Net spin moment per atom, degree of spin polarisation near the Fermi level and density of states near the Fermi level of crystals of two elements

The table contains 8 crystals of two elements together with their net spin moment per atom, degree of spin polarisation near the Fermi level and density of states near the Fermi level, which were calculated with PW91 in SIESTA. All crystals had first been relaxed with PBEsol, and these structures were then used for the calculations. The mean atomic mass in the table was not a result of the calculations but followed directly from the formula of each crystal.

```
crystal             net moment per atom (μB)  degree of spin polarisation (%)  DOS within 0.2 eV of the Fermi level (states/eV per atom)  mean atomic mass (u)
CrO2 (P4_2/mnm)                        0.667                           100.00                                                        0.2                  28.0
CoAg3 (Pmm2)                           0.437                            72.66                                                        1.0                  95.6
HfV (WC type)                          0.589                            53.66                                                        1.3                 114.7
GaNi3 (Cu3Au type)                     0.200                            48.04                                                        0.9                  61.5
GaFe3 (P6_3/mmc)                       1.658                            33.22                                                        0.5                  59.3
HfCr (WC type)                         1.105                            27.29                                                        0.9                 115.2
MnPt3 (Cu3Au type)                     1.067                            21.73                                                        0.8                 160.0
Fe3Co (P4/mmm)                         2.329                            14.53                                                        0.5                  56.6
```

Of all the crystals in the table, Fe3Co had the largest net spin moment per atom (2.329 μB), and GaNi3 had the smallest net spin moment per atom (0.200 μB). I found that a larger net spin moment per atom usually went together with a lower degree of spin polarisation near the Fermi level. This did not hold for CrO2 and GaNi3. The net spin moment per atom of CrO2 was larger, 0.667 μB against 0.200 μB, yet its degree of spin polarisation near the Fermi level was higher, 100.00 % against 48.04 %.